Crystals of space group Pmm2 that contain phosphorus: formation energy, Debye temperature and shear modulus

Here we have 9 crystals of space group Pmm2 that contain phosphorus. For each one, the formation energy, Debye temperature and shear modulus were calculated with MACE-MPA-0 in MACE 0.3.16.

```
crystal       formation energy (eV/atom)  elastic Debye temperature (K)  shear modulus (GPa)
Al3B3AsP5                        -0.2100                         489.18                40.81
Al4SbAs2P                        -0.4100                         357.98                34.19
AlGaSbP                          -0.2889                         321.62                33.34
Ga4SbAs2P                        -0.3035                         292.99                32.57
Al2In2SbAs2P                     -0.2982                         273.62                27.45
Ga2In2SbAs2P                     -0.2328                         246.74                25.53
GaInSbP                          -0.1811                         239.04                23.80
AlSb3P4                           0.0105                         238.06                19.31
In4SbAs2P                        -0.1984                         210.98                20.26
```

The shear modulus and the formation energy tend to go opposite ways. A higher shear modulus usually comes with a lower formation energy. There can be exceptions. Compare Al3B3AsP5 with Ga4SbAs2P. The shear modulus is 40.81 GPa for Al3B3AsP5 and 32.57 GPa for Ga4SbAs2P. The formation energy is -0.2100 eV/atom for Al3B3AsP5 and -0.3035 eV/atom for Ga4SbAs2P. So here the trend breaks, since the formation energy of Al3B3AsP5 is higher. Here is a series where one element moves down a group: Al4SbAs2P -0.4100 eV/atom, Ga4SbAs2P -0.3035 eV/atom, In4SbAs2P -0.1984 eV/atom. The formation energy goes up every time. AlSb3P4 has the highest formation energy here, 0.0105 eV/atom. Al4SbAs2P has the lowest, -0.4100 eV/atom. Now split the table. 6 crystals contain arsenic. Their mean formation energy is -0.2755 eV/atom. The others average -0.1532 eV/atom. These numbers do not show which crystals can actually be made. A few of them exist only on paper.